For 11 hafnium vacancies, the table gives the outward shift of the neighbours and maximum shift of a host atom as calculated with PET-OMat-S in UPET.

```
crystal	crystal structure	defect	mean outward shift of neighbours (Å)	max. shift of a host atom (Å)
Hf2TiVO8	Pm	Hf vacancy (site 2 of 2), cell of 23 atoms	0.342	1.0
ZrHf2TiO8	I-4	Hf vacancy (4-fold site), cell of 23 atoms	0.263	0.4
HfO2	P4_2/mnm	Hf vacancy, cell of 23 atoms	0.223	0.5
Hf4BC3	Pm-3m	Hf vacancy (next to 6 C), cell of 31 atoms	0.121	0.1
Zr2HfN3	P-3m1	Hf vacancy, cell of 35 atoms	0.118	0.1
ZrHf3N4	Imm2	Hf vacancy (site 1 of 2), cell of 39 atoms	0.117	0.1
HfC	rock salt	Hf vacancy, cell of 31 atoms	0.114	0.1
Hf2SnC	P6_3/mmc	Hf vacancy, cell of 31 atoms	0.108	0.1
Hf2Ti2CN3	R3m	Hf vacancy (next to 6 N), cell of 31 atoms	0.085	0.1
HfAl2	P6_3/mmc	Hf vacancy, cell of 35 atoms	0.010	0.0
HfB2	P6/mmm	Hf vacancy, cell of 53 atoms	-0.012	0.0
```

In most cases, the crystal with the larger maximum shift of a host atom also has the larger outward shift of the neighbours. The tendency does not hold for the Hf vacancy in HfO2 and the Hf vacancy in ZrHf2TiO8. With a maximum shift of a host atom of 0.5 Å, the Hf vacancy in HfO2 exceeds the Hf vacancy in ZrHf2TiO8 (0.4 Å) in this respect, but its outward shift of the neighbours of 0.223 Å is smaller than that of the Hf vacancy in ZrHf2TiO8, which is 0.263 Å.